For 7 cadmium-doped crystals, density of states near the Fermi level, change in volume per atom and distance to the site's neighbours were calculated with PBEsol in the unnamed plane-wave code and are tabulated below.

```json
[
  {"crystal": "MgAu2Sn2Pb", "crystal structure": "R3m", "defect": "Cd-doped, cell of 24 atoms", "DOS within 0.4 eV of the Fermi level (states/eV per atom)": 0.387, "change in volume (%)": -1.891, "mean distance to neighbours (Å)": 3.1278},
  {"crystal": "FeBi2", "crystal structure": "I4/mcm", "defect": "Cd-doped, cell of 24 atoms", "DOS within 0.4 eV of the Fermi level (states/eV per atom)": 0.894, "change in volume (%)": -1.488, "mean distance to neighbours (Å)": 3.3073},
  {"crystal": "In2AuSb3", "crystal structure": "Imm2", "defect": "Cd-doped, cell of 30 atoms", "DOS within 0.4 eV of the Fermi level (states/eV per atom)": 0.491, "change in volume (%)": -0.506, "mean distance to neighbours (Å)": 2.8001},
  {"crystal": "InAg3", "crystal structure": "Cu3Au type", "defect": "Cd-doped, cell of 32 atoms", "DOS within 0.4 eV of the Fermi level (states/eV per atom)": 0.302, "change in volume (%)": 0.671, "mean distance to neighbours (Å)": 2.9549},
  {"crystal": "Al3Cu", "crystal structure": "P4/mmm", "defect": "Cd-doped, cell of 32 atoms", "DOS within 0.4 eV of the Fermi level (states/eV per atom)": 0.350, "change in volume (%)": 1.319, "mean distance to neighbours (Å)": 2.9075},
  {"crystal": "AlIn2AsN2", "crystal structure": "Pm", "defect": "Cd-doped, cell of 24 atoms", "DOS within 0.4 eV of the Fermi level (states/eV per atom)": 0.086, "change in volume (%)": 2.174, "mean distance to neighbours (Å)": 2.3091},
  {"crystal": "Ni", "crystal structure": "fcc", "defect": "Cd-doped, cell of 27 atoms", "DOS within 0.4 eV of the Fermi level (states/eV per atom)": 1.493, "change in volume (%)": 2.795, "mean distance to neighbours (Å)": 2.5282}
]
```

The density of states near the Fermi level ranges from 0.086 states/eV per atom for Cd-doped AlIn2AsN2 to 1.493 states/eV per atom for Cd-doped Ni. Sorting by distance to the site's neighbours reveals no consistent pattern in the density of states near the Fermi level.